Calculations with MACE-MPA-0 in MACE 0.3.16 gave the change in volume per atom and distance to the site's neighbours of 12 point defects in crystals that contain carbon, which are listed in the table.

```
crystal	crystal structure	defect	change in volume (%)	mean distance to neighbours (Å)
Si4SnC5	R3m	20% N	-0.3	1.9658
TiMoC	I-4m2	10% N	-0.6	2.0779
Si3GeSn2C4	P3m1	N-doped, cell of 40 atoms	0.2	2.1533
TaSiC2	P6_3mc	12.5% Sb	1.3	2.1856
Nb2CS	P6_3/mmc	N-doped, cell of 32 atoms	-0.7	2.2126
Nb2SnC	P6_3/mmc	B-doped, cell of 32 atoms	0.2	2.2660
Mg2C	antifluorite	Co-doped, cell of 48 atoms	-0.6	2.2717
TaC	rock salt	Ca-doped, cell of 54 atoms	0.9	2.3378
TaNbC2	P-6m2	Sc-doped, cell of 36 atoms	0.6	2.3397
Si7C	P-4m2	O-doped, cell of 32 atoms	2.0	2.3425
Si3Ge7C6	Cm	16.7% P	7.0	2.3653
Zr2AlC	P6_3/mmc	P-doped, cell of 32 atoms	2.1	2.4590
```

Where the change in volume per atom was larger, the distance to the site's neighbours was mostly larger too. Si4SnC5 with 20% N and N-doped Nb2CS did not fit this. The change in volume per atom of Si4SnC5 with 20% N was larger (-0.3 % against -0.7 %), but its distance to the site's neighbours, 1.9658 Å, was smaller than the 2.2126 Å of N-doped Nb2CS. The mean distance to the site's neighbours was 2.1284 Å for the 3 crystals that contain tin and 2.2880 Å for the rest.